Films that contain nickel and their density of states near the Fermi level and maximum atomic spin moment

This covers 6 films that contain nickel. For each one the table gives density of states near the Fermi level and maximum atomic spin moment, calculated with vdW-DF-C09 in SIESTA 5.4.2. I didn't relax the structures with the method used here. They had been relaxed with PBE beforehand.

```
crystal          crystal structure                     film  DOS within 0.2 eV of the Fermi level (states/eV per atom)  max. spin moment of an atom (μB)
Co5Ni2(0001)                     –  14 Å, Ni at the surface                                                      1.111                              1.63
Fe2Co2Ni(001)                 C2/m                   16.4 Å                                                      1.074                              3.02
FeNi(11-20)                WC type                    5.0 Å                                                      1.065                              3.08
FeNi3(111)              Cu3Au type                   10.2 Å                                                      0.867                              2.92
MnFeNi4Si2(110)                  –   8 Å, Fe at the surface                                                      0.852                              3.12
MnNi2Si(110)                     –   8 Å, Mn at the surface                                                      0.600                              3.84
```

For density of states near the Fermi level, Co5Ni2(0001) is at the top with 1.111 states/eV per atom. MnNi2Si(110) is at the bottom with 0.600 states/eV per atom. Maximum atomic spin moment and density of states near the Fermi level tend to go opposite ways. Where the maximum atomic spin moment is larger, the density of states near the Fermi level is usually lower. Fe2Co2Ni(001) and FeNi3(111) go against this. Fe2Co2Ni(001) has the larger maximum atomic spin moment of the two (3.02 μB against 2.92 μB), but its density of states near the Fermi level is higher: 1.074 states/eV per atom against 0.867 states/eV per atom.